## Density, Fermi velocity and volume per atom of crystals that contain tantalum

The density, Fermi velocity and volume per atom given here for 7 crystals that contain tantalum were calculated, with PBE as the method and GPAW as the code.

| crystal | structure | density (g/cm³) | mean Fermi velocity (×10⁵ m/s) | volume per atom (Å³) |
|---|---|---|---|---|
| HfTaCN | P4/mmm | 13.893 | 8.80 | 11.5 |
| ZrTaCN | P4/mmm | 10.577 | 8.72 | 11.7 |
| TiTaCN | P4/mmm | 10.107 | 7.85 | 10.5 |
| Ta2SiN | P4/mmm | 11.956 | 6.32 | 14.0 |
| TaVW2 | P4/mmm | 15.601 | 5.52 | 16.0 |
| TaCrC2 | P-6m2 | 9.109 | 3.48 | 11.7 |
| TaVSi2 | P-6m2 | 6.007 | 2.77 | 19.9 |

Of all entries, HfTaCN has the highest Fermi velocity (8.80 ×10⁵ m/s), while TaVSi2 has the lowest (2.77 ×10⁵ m/s). As a rule, the Fermi velocity tends to be lower where the volume per atom is larger. Compare Ta2SiN and TaCrC2: Ta2SiN has a larger volume per atom, 14.0 Å³ against 11.7 Å³, and still its Fermi velocity of 6.32 ×10⁵ m/s is higher than the 3.48 ×10⁵ m/s of TaCrC2. HfTaCN and TaCrC2 have nearly the same volume per atom (11.5 Å³ and 11.7 Å³), but clearly different Fermi velocity: 8.80 ×10⁵ m/s against 3.48 ×10⁵ m/s.